Values of elastic constant C11 and shear modulus were computed with PET-MAD-S 1.6+D3(BJ) in UPET 0.3.1 for 8 crystals of space group R-3m. They are listed below.

```
crystal,C11 (GPa),shear modulus (GPa)
YSc3Al4N8,445.95,162
KCoO2,298.88,89
NaYF4,146.75,38
NaSbF4,119.32,30
Bi2Se3,71.48,19
Bi2Te3,56.45,16
MgCl2,78.37,14
LiBiBr4,41.07,8
```

The elastic constant C11 is highest for YSc3Al4N8 (445.95 GPa) and lowest for LiBiBr4 (41.07 GPa). For most crystals in the table, a higher shear modulus corresponds to a higher elastic constant C11. Bi2Se3 has a higher shear modulus than MgCl2 (19 GPa against 14 GPa), but its elastic constant C11 is lower (71.48 GPa against 78.37 GPa). Of the crystals in the table, 3 contain bismuth. Their mean elastic constant C11 is 56.33 GPa, while that of the others is 217.85 GPa.